Calculations with PBEsol in Quantum ESPRESSO 7.5 give the minimum direct gap and mean nearest-neighbour distance of the 16 films that contain bismuth shown in the table.

| crystal | crystal structure | film | minimum direct gap (eV) | mean nearest-neighbour distance (Å) |
|---|---|---|---|---|
| Rb5Sr2Bi3(100) | I4/mmm | 5.9 Å | 0.32 | 3.53 |
| Sr2Bi(100) | I4/mmm | 5.0 Å | 0.36 | 3.31 |
| Na6BiSb(11-20) | P-6m2 | 5.4 Å | 0.37 | 3.07 |
| GaInBi2(11-20) | P3m1 | 9.2 Å | 0.49 | 2.77 |
| La2BiN(100) | P4/nmm | 4.8 Å | 0.66 | 2.47 |
| SrBi2O6(11-20) | P-31m | 5.6 Å | 0.86 | 2.09 |
| SrMg2Bi2(11-20) | P-3m1 | 4.8 Å | 1.26 | 2.97 |
| BiS2(001) | C2/m | 13.2 Å | 1.28 | 2.43 |
| AgBiO2(010) | C2/m | 5.3 Å | 1.32 | 2.06 |
| Bi2O3(001) | Pccn | 11.2 Å | 1.68 | 2.13 |
| BiSeCl(001) | Pnma | 7.5 Å | 1.86 | 2.77 |
| MgTiBi2O6(11-20) | R-3 | 8.5 Å | 1.89 | 2.00 |
| Bi2SO2(101) | I4/mmm | 7.3 Å | 1.99 | 2.29 |
| BiVO4(001) | I4_1/a | 8.7 Å | 2.08 | 1.82 |
| Ba2TaBiO6(010) | C2/m | 12.1 Å | 2.50 | 2.13 |
| GaBiO3(11-20) | R3c | 5.5 Å | 2.54 | 1.94 |

In general, the larger the mean nearest-neighbour distance, the smaller the minimum direct gap, although the trend is not strict. An exception: BiSeCl(001) has a larger mean nearest-neighbour distance than SrBi2O6(11-20) (2.77 Å and 2.09 Å), but the minimum direct gap of BiSeCl(001), 1.86 eV, is larger than that of SrBi2O6(11-20), 0.86 eV. The mean nearest-neighbour distance hardly separates SrBi2O6(11-20) (2.09 Å) from Ba2TaBiO6(010) (2.13 Å). The minimum direct gap does: 0.86 eV against 2.50 eV.